Computed work function and density of states near the Fermi level of selected films that contain titanium

Calculations with PBEsol in VASP 6.6.1 provide the work function and density of states near the Fermi level of the 17 films that contain titanium compiled below.

| crystal | crystal structure | film | work function (eV) | DOS within 0.2 eV of the Fermi level (states/eV per atom) |
|---|---|---|---|---|
| Ti2FeOs(110) | – | 8 Å, Os at the surface | 4.91 | 0.847 |
| TiWO4(100) | Cmmm | 13.3 Å | 4.83 | 0.493 |
| Ti3Si2Ge10(001) | – | 11 Å, Si at the surface | 4.73 | 0.410 |
| TiNiSi2(100) | Pmmn | 5.8 Å | 4.60 | 0.545 |
| TiNiGe2(100) | Pmn2_1 | 5.8 Å | 4.52 | 0.785 |
| TiP(11-20) | P6_3/mmc | 6.9 Å | 4.40 | 0.676 |
| Ti3In(0001) | P6_3/mmc | 9.5 Å | 4.33 | 1.675 |
| TiPtSi2(010) | Pmn2_1 | 16.4 Å | 4.15 | 0.509 |
| Ti6Al5Ga(001) | C2/m | 11.8 Å | 4.14 | 0.896 |
| TiGe2(100) | Fddd | 6.3 Å | 4.07 | 0.861 |
| TiSiGe(100) | Fdd2 | 7.3 Å | 4.04 | 0.794 |
| Ti4GaAg(10-10) | – | 8 Å, Ag at the surface | 3.70 | 1.456 |
| Ti2O(10-10) | CdI2 type | 15.3 Å | 3.68 | 0.922 |
| TiO(10-11) | P-62m | 9.5 Å | 3.52 | 0.459 |
| HfTi(010) | Cm | 4.6 Å | 3.43 | 1.586 |
| TiW3(111) | – | 7 Å, Ti at the surface | 3.41 | 1.149 |
| Ti3CN2(001) | I4/mmm | 12.7 Å | 3.02 | 0.356 |

Ti2FeOs(110) has the largest work function in the table (4.91 eV), and Ti3CN2(001) the smallest work function (3.02 eV). The table reveals no consistent connection between density of states near the Fermi level and work function.